Calculated Debye temperature, Poisson's ratio and Young's modulus: crystals that contain cadmium

Each row is one of 10 crystals that contain cadmium, with its Debye temperature, Poisson's ratio and Young's modulus as calculated with MACE-MPA-0 in MACE.

| crystal | structure | elastic Debye temperature (K) | Poisson's ratio | Young's modulus (GPa) |
|---|---|---|---|---|
| MgGa4CdO8 | F-43m | 490.85 | 0.323 | 164 |
| CdCoO2 | Pmmm | 399.85 | 0.325 | 140 |
| Al2Cd3SnO8 | Cm | 375.94 | 0.369 | 111 |
| Mg2Zn2CdO5 | Imm2 | 394.55 | 0.352 | 98 |
| MgZn3CdO5 | Cm | 370.61 | 0.359 | 98 |
| MgCdGe2As4 | P222_1 | 231.82 | 0.340 | 53 |
| Mg2Cd2SeS3 | P3m1 | 237.44 | 0.355 | 43 |
| Cd2SeS | P-4m2 | 181.36 | 0.363 | 37 |
| CdHg3Te3S | Pmm2 | 144.67 | 0.336 | 36 |
| CdHg2Se2S | Imm2 | 152.43 | 0.358 | 35 |

On the whole, Debye temperature and Young's modulus go up together, in the sense that crystals whose Debye temperature is higher mostly have a higher Young's modulus. One exception is Mg2Zn2CdO5 against Al2Cd3SnO8: Mg2Zn2CdO5 has the higher Debye temperature (394.55 K against 375.94 K), yet its Young's modulus is lower, 98 GPa against 111 GPa.